**Calculated effective hole mass, band gap, effective electron mass and density of crystals of space group Amm2**

Here we turn to 9 crystals of space group Amm2, whose effective hole mass, band gap, effective electron mass and density were calculated with r2SCAN. All calculations were made in the unnamed plane-wave code, and the table below sets out the results.

| crystal | hole mass (mₑ) | band gap (eV) | electron mass (mₑ) | density (g/cm³) |
|---|---|---|---|---|
| GaInAs2 | 0.062 | 0.336 | 0.03 | 5.44 |
| Ga4As3P | 0.147 | 1.230 | 0.08 | 5.02 |
| MgZnCd2O4 | 0.491 | 0.846 | 0.17 | 5.66 |
| MgHgH3F | 0.723 | 0.605 | 0.34 | 5.70 |
| GePN3 | 0.854 | 1.223 | 0.45 | 4.11 |
| SnPN3 | 0.897 | 1.911 | 0.51 | 4.64 |
| SiPN3 | 0.739 | 1.850 | 0.53 | 3.11 |
| Y3BiSe2O4 | 0.683 | 2.176 | 0.93 | 6.50 |
| NaLuTi2O6 | 1.491 | 2.850 | 1.62 | 5.64 |

As a broad tendency, the crystals with the larger band gap are also those with the larger effective electron mass, but the tendency admits exceptions. One departure from the rule is found in Ga4As3P, whose band gap of 1.230 eV is larger than the 0.605 eV of MgHgH3F, while its effective electron mass of 0.08 mₑ is smaller than the 0.34 mₑ of MgHgH3F. If we separate the 3 crystals that contain oxygen from the rest, the mean effective electron mass is 0.91 mₑ in the first group and 0.32 mₑ in the second.